Using Quantum ESPRESSO at the LDA level, we obtained the minimum direct gaps of 17 crystals that contain aluminium, as listed below. Prior to these calculations, all structures were relaxed with PBEsol. The mean atomic mass is not a calculated quantity but follows directly from the chemical formula.

| crystal | structure | mean atomic mass (u) | minimum direct gap (eV) |
|---|---|---|---|
| AlGa2InP4 | Amm2 | 50.6 | 1.21 |
| Al2InN3 | Cc | 35.1 | 2.05 |
| Al3BAs2P2 | Pmm2 | 37.9 | 0.57 |
| AlInAs2 | P-4m2 | 72.9 | 0.41 |
| Cs3AlF6 | Fm-3m | 54.0 | 6.31 |
| AlGa3In2N6 | P3m1 | 45.8 | 0.87 |
| Sc2AlN3 | P-3m1 | 26.5 | 1.73 |
| Al2InAs3 | Imm2 | 65.6 | 0.87 |
| YSc2AlN4 | Cm | 32.7 | 1.22 |
| ScAlIn2O6 | R3 | 39.8 | 2.95 |
| Al3InN4 | Cm | 31.5 | 2.31 |
| ScAlN2 | P4/mmm | 25.0 | 0.58 |
| TaAlN2O | C2/m | 50.4 | 1.39 |
| Sc2AlN3 | C2/m | 26.5 | 0.79 |
| AlIn3P4 | R3m | 61.9 | 0.87 |
| Al2SbAs | F-43m | 62.7 | 0.36 |
| LaScAl2O6 | Imm2 | 33.4 | 3.67 |

Among the crystals listed, the largest minimum direct gap is found for Cs3AlF6, at 6.31 eV, while Al2SbAs has the smallest, at 0.36 eV. In the present data, mean atomic mass and minimum direct gap vary largely independently of each other. The 4 crystals that contain arsenic have a mean minimum direct gap of 0.55 eV, compared with 2.00 eV for the rest. Not all of these crystals are necessarily accessible, since calculations of this kind do not address whether they can be made, and some exist only on paper.